## Calculated net spin moments per atom for crystals that contain vanadium

The table below gives the net spin moments per atom of 16 crystals that contain vanadium, calculated with PBE+U in VASP. Do not confuse the mean atomic mass with the calculated values. It is taken from the formula.

<table>
<tr><th>crystal</th><th>structure</th><th>mean atomic mass (u)</th><th>net moment per atom (μB)</th></tr>
<tr><td>V2CuAgO4</td><td>Cm</td><td>42.16</td><td>0.50</td></tr>
<tr><td>VAgO2</td><td>P4_12_12</td><td>47.70</td><td>0.50</td></tr>
<tr><td>NaVFeF6</td><td>P321</td><td>27.08</td><td>0.67</td></tr>
<tr><td>KVMnF6</td><td>Imma</td><td>28.77</td><td>0.00</td></tr>
<tr><td>LiV2O5</td><td>Pmn2_1</td><td>23.60</td><td>0.12</td></tr>
<tr><td>VCu2SiO5</td><td>P2_1</td><td>31.79</td><td>0.23</td></tr>
<tr><td>V2CdS2O10</td><td>Fddd</td><td>29.23</td><td>0.25</td></tr>
<tr><td>V2Cu4O7</td><td>C222_1</td><td>36.00</td><td>0.00</td></tr>
<tr><td>CsVInO4</td><td>Imm2</td><td>51.81</td><td>0.00</td></tr>
<tr><td>V3CoAg4O8</td><td>C2/m</td><td>48.20</td><td>0.50</td></tr>
<tr><td>VNiAg2F7</td><td>Imma</td><td>41.67</td><td>0.00</td></tr>
<tr><td>LuVB2O6</td><td>R-3</td><td>34.35</td><td>0.20</td></tr>
<tr><td>RbK2VF7</td><td>P4/mbm</td><td>31.60</td><td>0.09</td></tr>
<tr><td>Sr6V2ZnO12</td><td>C2/m</td><td>42.14</td><td>0.00</td></tr>
<tr><td>VMnNi4O8</td><td>Imm2</td><td>33.47</td><td>0.29</td></tr>
<tr><td>V3NiO4F4</td><td>Ama2</td><td>29.29</td><td>0.08</td></tr>
</table>

Sorting the table by mean atomic mass does not put the net spin moment per atom in any recognisable order. It helps to group the crystals. Those that contain silver, 4 in all, have a mean net spin moment per atom of 0.38 μB, while the others come to 0.16 μB.